The table lists 9 films with (010) faces that contain tin with their work function and density of states near the Fermi level. All values were calculated with PBE in CP2K 2026.2. The structures used here come from an earlier relaxation with PBEsol.

```json
[
  {"crystal": "InSn(010)", "crystal structure": "C2/m", "film": "6.8 Å", "work function (eV)": 3.95, "DOS within 0.2 eV of the Fermi level (states/eV per atom)": 0.481},
  {"crystal": "Ge3Sn3Se4O8(010)", "crystal structure": "–", "film": "7 Å, Se at the surface", "work function (eV)": 4.88, "DOS within 0.2 eV of the Fermi level (states/eV per atom)": 0.237},
  {"crystal": "SiGe3SnPb2C(010)", "crystal structure": "Amm2", "film": "8.3 Å", "work function (eV)": 4.32, "DOS within 0.2 eV of the Fermi level (states/eV per atom)": 0.299},
  {"crystal": "Hf2SiSn(010)", "crystal structure": "P2_1/m", "film": "5.9 Å", "work function (eV)": 4.04, "DOS within 0.2 eV of the Fermi level (states/eV per atom)": 0.430},
  {"crystal": "InAgSn(010)", "crystal structure": "Amm2", "film": "5.2 Å", "work function (eV)": 4.06, "DOS within 0.2 eV of the Fermi level (states/eV per atom)": 0.497},
  {"crystal": "CuAuSn2(010)", "crystal structure": "Imm2", "film": "15.7 Å", "work function (eV)": 4.52, "DOS within 0.2 eV of the Fermi level (states/eV per atom)": 0.425},
  {"crystal": "NbSn2(010)", "crystal structure": "Fddd", "film": "7.4 Å", "work function (eV)": 4.18, "DOS within 0.2 eV of the Fermi level (states/eV per atom)": 0.739},
  {"crystal": "Ge3Sn3S4O8(010)", "crystal structure": "–", "film": "7 Å, S at the surface", "work function (eV)": 5.62, "DOS within 0.2 eV of the Fermi level (states/eV per atom)": 0.060},
  {"crystal": "In2AuSn2(010)", "crystal structure": "Fmm2", "film": "7.3 Å", "work function (eV)": 4.24, "DOS within 0.2 eV of the Fermi level (states/eV per atom)": 0.457}
]
```

The density of states near the Fermi level is highest for NbSn2(010) (0.739 states/eV per atom) and lowest for Ge3Sn3S4O8(010) (0.060 states/eV per atom). The work function and the density of states near the Fermi level tend to move in opposite ways. A larger work function usually comes with a lower density of states near the Fermi level.

InSn(010) and NbSn2(010) are a counterexample. With 4.18 eV against 3.95 eV, NbSn2(010) has the larger work function. But its density of states near the Fermi level is higher: 0.739 states/eV per atom, against 0.481 states/eV per atom for InSn(010). The mean density of states near the Fermi level is 0.199 states/eV per atom for the 3 crystals that contain germanium, and 0.505 states/eV per atom for the rest.